## Ionisation energy and electron affinity of films with (100) faces: calculated values

For 7 films with (100) faces, the ionisation energy and electron affinity given here were obtained from calculations with TM, performed in VASP. The calculations rest on crystal structures obtained beforehand by relaxation with HSE06.

\begin{tabular}{lrrrr}
\hline
crystal & crystal structure & film & ionisation energy (eV) & electron affinity (eV) \\
\hline
MgF2(100) & rutile & 13.9 Å & 9.550 & 3.10 \\
Mg2ZnSe2S(100) & Cmc2\_1 & 18.5 Å & 6.070 & 3.30 \\
SrAlGaS4(100) & P4/nbm & 11.0 Å & 6.447 & 3.40 \\
ScZrTaO6(100) & P4\_2nm & 4.8 Å & 7.680 & 3.69 \\
CdSn4Se5(100) & I4/m & 9.3 Å & 4.379 & 3.75 \\
Sn2Te5(100) & C2/m & 11.7 Å & 4.685 & 3.76 \\
Mg2ZnCdSe4(100) & I-42m & 14.8 Å & 6.062 & 5.20 \\
\hline
\end{tabular}

Crystals with a higher ionisation energy generally have a smaller electron affinity, although the relation is not strict. One deviation concerns ScZrTaO6(100) and Mg2ZnSe2S(100). The ionisation energy is higher for ScZrTaO6(100), at 7.680 eV against 6.070 eV, but the electron affinity of ScZrTaO6(100), 3.69 eV, is larger than that of Mg2ZnSe2S(100), 3.30 eV. With ionisation energies of 6.070 eV and 6.062 eV, Mg2ZnSe2S(100) and Mg2ZnCdSe4(100) are nearly alike in this respect. Their electron affinities, however, are 3.30 eV and 5.20 eV respectively.